# Table of minimum direct gaps for crystals that contain molybdenum

For 12 crystals that contain molybdenum, the minimum direct gaps below were calculated with LDA in GPAW 26.7.0 with local orbitals. Structure relaxation was done separately, with rev-vdW-DF2. Mean atomic masses are taken from the formula and were not calculated.

```
crystal	minimum direct gap (eV)	mean atomic mass (u)
WMo3Te8 (Pmm2)	0.8	124.4
Mo2Te3Se (P-6m2)	0.5	108.9
W3MoSe8 (P-6m2)	1.2	106.6
Mo4Te3Se5 (Pm)	0.9	96.8
WMo3Se8 (Pmm2)	1.1	92.0
W3MoSe3S5 (Pm)	1.3	87.1
WMoSeS3 (Pm)	1.5	75.8
W3MoS8 (P-6m2)	1.5	75.3
Mo2TeS3 (Pmn2_1)	0.6	69.3
WMoS4 (Pmma)	1.5	68.0
WMo3S8 (Pmm2)	1.4	60.7
MoO3 (P2_1/m)	2.4	36.0
```

The minimum direct gap ranges from 0.5 eV for Mo2Te3Se to 2.4 eV for MoO3. The mean atomic mass tends to be lower where the minimum direct gap is larger.

Compare W3MoSe8 and Mo2TeS3: the minimum direct gap is 1.2 eV against 0.6 eV, the mean atomic mass 106.6 u against 69.3 u, so W3MoSe8 combines a larger minimum direct gap with a mean atomic mass that is higher. Averaged over the 4 crystals that contain tellurium, the minimum direct gap is 0.7 eV. The remaining crystals average 1.5 eV.